The following table gives the effective hole mass and minimum direct gap for 6 crystals that contain calcium. The values are results of r2SCAN+rVV10 calculations run in VASP. Prior to these calculations, the structures had been relaxed with PBE.

```
crystal             hole mass (mₑ)  minimum direct gap (eV)
Ca2TiSnO6 (P4/mmm)             1.2                     2.83
NaCaLaI6 (P312)                0.9                     3.33
Ca3Se2S (P-6m2)                0.6                     3.39
NaCaLaBr6 (P312)               1.3                     4.21
NaCaLaCl6 (P312)               1.7                     5.04
CaCO3 (R-3c)                   2.7                     5.75
```

Of all crystals listed, CaCO3 shows the largest minimum direct gap (5.75 eV). At the other end of the range stands Ca2TiSnO6, with 2.83 eV. The data suggest that effective hole mass and minimum direct gap are linked, in the sense that a larger minimum direct gap is mostly found together with a larger effective hole mass. Against this tendency, Ca2TiSnO6 has a larger effective hole mass than Ca3Se2S (1.2 mₑ and 0.6 mₑ) but a smaller minimum direct gap (2.83 eV and 3.39 eV). The minimum direct gap decreases monotonically in the series NaCaLaCl6 5.04 eV, NaCaLaBr6 4.21 eV, NaCaLaI6 3.33 eV, where only one element changes, moving down a group.